Gap between filled and empty levels and defect formation energy for a set of point defects in crystals that contain silicon

The data set covers 16 point defects in crystals that contain silicon. For each of them it gives the gap between filled and empty levels and defect formation energy, calculated with PBEsol using VASP 6.6.1.

```
crystal     crystal structure                                                                                      defect  gap between filled and empty levels (eV)  defect formation energy (eV)
SiO2                 P4_2/mnm                                                            H interstitial, cell of 25 atoms                                      0.00                           5.6
SiGe7                    P3m1                                                                Si vacancy, cell of 31 atoms                                      0.00                           2.3
Si5Ge4Sn3                P3m1                                                  Si vacancy (site 1 of 5), cell of 35 atoms                                      0.00                           2.6
Si                   I4_1/amd                   F interstitial, −0.8% biaxial strain in the (001) plane, cell of 33 atoms                                      0.00                          −1.5
Zn3SiGe2N6               C2/m                                                  Zn vacancy (site 1 of 2), cell of 35 atoms                                      0.00                           2.1
Y2SiGeO7                   Cm                                                         Si-on-Ge antisite, cell of 55 atoms                                      4.49                          −3.5
Si3Ge4Sn                 Pmm2                                          Sn-on-Ge antisite (next to 4 Si), cell of 32 atoms                                      0.25                           0.3
SiGe                     C2/m                                        Si vacancy (next to 3 Ge and 1 Si), cell of 31 atoms                                      0.00                           2.9
SiGe3                    C2/m  Si-on-Ge antisite (site 2 of 2), +0.8% biaxial strain in the (100) plane, cell of 32 atoms                                      0.17                           0.1
Hf2SiGeO8                 I-4                                                            F interstitial, cell of 25 atoms                                      0.38                           1.8
SiSnC2                   P3m1                                            C-on-Si antisite (site 3 of 3), cell of 36 atoms                                      0.58                           4.9
In2Si2O7                 C2/m                                                                Si vacancy, cell of 32 atoms                                      0.06                          15.5
SiGe4Sn                    C2                                                           Li interstitial, cell of 25 atoms                                      0.00                           0.0
Si5Ge                   I-4m2                                                  Si vacancy (site 1 of 3), cell of 29 atoms                                      0.00                           3.6
Co4Si3Ge                   R3                                  Co vacancy (next to 6 Co, 1 Ge and 6 Si), cell of 31 atoms                                      0.00                           1.6
Si2Ge3SnN8               Imm2                                                           Li interstitial, cell of 29 atoms                                      0.00                           2.7
```

At the top end of the defect formation energy range stands the Si vacancy in In2Si2O7 with 15.5 eV. The bottom end is the Si-on-Ge antisite in Y2SiGeO7 with −3.5 eV. Knowing the gap between filled and empty levels of a crystal here says little about its defect formation energy. A mean defect formation energy of 1.4 eV is found for the 12 crystals that contain germanium, and one of 6.1 eV for all others.